We consider 7 crystals that contain gallium. Their densities of states near the Fermi level were calculated at the LDA level with GPAW with local orbitals and are listed in the table. The geometries were taken from a preceding relaxation with PBE. The mean atomic mass needs no calculation, since it follows from the chemical formula alone.

```
crystal          mean atomic mass (u)  DOS within 0.2 eV of the Fermi level (states/eV per atom)
GaInSbP (Pm)                       84                                                      0.079
Ga2InBi3 (P3m1)                   147                                                      0.139
Ga2Cu (P4/mmm)                     68                                                      0.271
GaAu (Pnma)                       133                                                      0.273
ZnGa2 (P4/mmm)                     68                                                      0.327
Ga2Ag (P4/mmm)                     82                                                      0.339
Ga2Pt (P4/mmm)                    112                                                      0.397
```

No systematic connection between the mean atomic mass and the density of states near the Fermi level is apparent in these results. The highest density of states near the Fermi level in the table belongs to Ga2Pt (0.397 states/eV per atom), and the lowest to GaInSbP (0.079 states/eV per atom).